**How crystals of the CdI2 type differ in lattice parameter a and Fermi velocity**

For 21 crystals of the CdI2 type, the lattice parameter a and Fermi velocity shown below come from calculations with LDA, run in SIESTA. Mean atomic mass comes straight from the formula rather than from the calculations.

| crystal | mean atomic mass (u) | a (Å) | mean Fermi velocity (×10⁵ m/s) |
|---|---|---|---|
| V2B | 38 | 2.89 | 3.2 |
| V2N | 39 | 2.84 | 4.2 |
| Al2Cu | 39 | 2.80 | 9.5 |
| NbS2 | 52 | 3.30 | 4.9 |
| Se2C | 57 | 3.10 | 6.2 |
| CoNi2 | 59 | 2.42 | 3.1 |
| Nb2N | 67 | 3.10 | 6.3 |
| ZnSe2 | 74 | 3.78 | 6.6 |
| NbSe2 | 84 | 3.43 | 5.1 |
| RuSe2 | 86 | 3.51 | 2.9 |
| Al2Pb | 87 | 3.21 | 12.3 |
| TiTe2 | 101 | 3.68 | 4.5 |
| VTe2 | 102 | 3.56 | 3.0 |
| ZrTe2 | 115 | 3.87 | 5.4 |
| Ga2Pb | 116 | 3.51 | 13.4 |
| RhTe2 | 119 | 3.89 | 6.4 |
| Ta2C | 125 | 3.08 | 4.1 |
| TaTe2 | 145 | 3.64 | 5.5 |
| ReTe2 | 147 | 3.68 | 2.8 |
| Ta2Ag | 157 | 4.77 | 4.7 |
| AgW2 | 159 | 4.56 | 4.6 |

- Looking at Fermi velocity alone, Ga2Pb leads with 13.4 ×10⁵ m/s, and ReTe2 trails with 2.8 ×10⁵ m/s.
- Knowing the mean atomic mass of a crystal here says little about its Fermi velocity.
- In mean atomic mass, ZrTe2 and Ga2Pb hardly differ (115 u and 116 u), yet the Fermi velocity of ZrTe2 is 5.4 ×10⁵ m/s while that of Ga2Pb is 13.4 ×10⁵ m/s.